The bulk modulus and Debye temperature of 6 crystals that contain hafnium were calculated with PET-MAD-S 1.6. The program was UPET. The results are in the table.

```
crystal	bulk modulus (GPa)	elastic Debye temperature (K)
HfP2S6 (Fdd2)	12.6	163.17
ZrHfTiN3 (P2_1/m)	223.1	582.45
Zr3HfO8 (C222)	176.4	318.55
Hf3Ge3N8 (Imm2)	182.4	474.89
Zr2HfTiN4 (C2/m)	216.2	583.25
HfTiCN (Cm)	229.1	621.85
```

There is a trend. A higher bulk modulus tends to go with a higher Debye temperature. Compare ZrHfTiN3 and Zr2HfTiN4. The bulk modulus is higher for ZrHfTiN3, 223.1 GPa against 216.2 GPa. Still, the Debye temperature of ZrHfTiN3 is lower, 582.45 K against 583.25 K.